**Crystals that contain copper: densities of states near the Fermi level**

This section reports the densities of states near the Fermi level of 11 crystals that contain copper. The values were computed at the SCAN level using GPAW. The geometries used here come from an earlier relaxation with PBEsol. Mean atomic masses are taken from the formula of each crystal.

| crystal | structure | mean atomic mass (u) | DOS within 0.2 eV of the Fermi level (states/eV per atom) |
|---|---|---|---|
| CoCuAu2 | C2/m | 129.1 | 0.416 |
| YInCu2 | Heusler | 82.7 | 0.309 |
| LaCu2Ge2 | I4/mmm | 82.3 | 0.261 |
| YCu2Ge2 | I4/mmm | 72.3 | 0.208 |
| SrCu2Ge2 | I4/mmm | 72.0 | 0.301 |
| Cu4TeSeS2 | P3m1 | 65.6 | 0.681 |
| ScGaCu2 | Heusler | 60.4 | 0.317 |
| CuS | P4_2/mmc | 47.8 | 0.380 |
| Sr2CuO3 | Immm | 47.8 | 0.111 |
| Al2Cu | I4/mcm | 39.2 | 0.326 |
| Li2CuO2 | Immm | 21.9 | 0.606 |

In this table, the mean atomic mass and the density of states near the Fermi level show no clear relation.